## Calculated refractive index, static permittivity and maximum zone-centre phonon frequency without LO shift of crystals of two elements

This table holds calculated refractive index, static permittivity and maximum zone-centre phonon frequency without LO shift of 11 crystals of two elements. Method: r2SCAN+D4, program: unnamed code.

| crystal | long-wavelength refractive index | static relative permittivity | max. phonon at Γ, no LO shift (cm⁻¹) |
|---|---|---|---|
| BiO2 (C2/c) | 2.510 | 26 | 661.41 |
| SiO2 (Pa-3) | 1.930 | 14 | 838.06 |
| CaO (rock salt) | 1.878 | 14 | 287.37 |
| GaP (R-3m) | 3.303 | 12 | 472.09 |
| GaSe (Pnnm) | 2.749 | 11 | 302.64 |
| GaS (Pnnm) | 2.544 | 10 | 404.13 |
| Li3N (P6/mmm) | 2.261 | 10 | 691.00 |
| ZnO2 (Pa-3) | 1.947 | 10 | 885.42 |
| CaI2 (Pnnm) | 1.898 | 7 | 194.30 |
| Li2O (antifluorite) | 1.654 | 7 | 550.99 |
| CaF2 (Pnnm) | 1.424 | 6 | 439.18 |

The highest maximum zone-centre phonon frequency without LO shift belongs to ZnO2 (885.42 cm⁻¹), the lowest to CaI2 (194.30 cm⁻¹). Here the static permittivity says little about the maximum zone-centre phonon frequency without LO shift. Averaged over the 3 crystals that contain calcium, the maximum zone-centre phonon frequency without LO shift is 306.95 cm⁻¹. The remaining crystals average 600.72 cm⁻¹.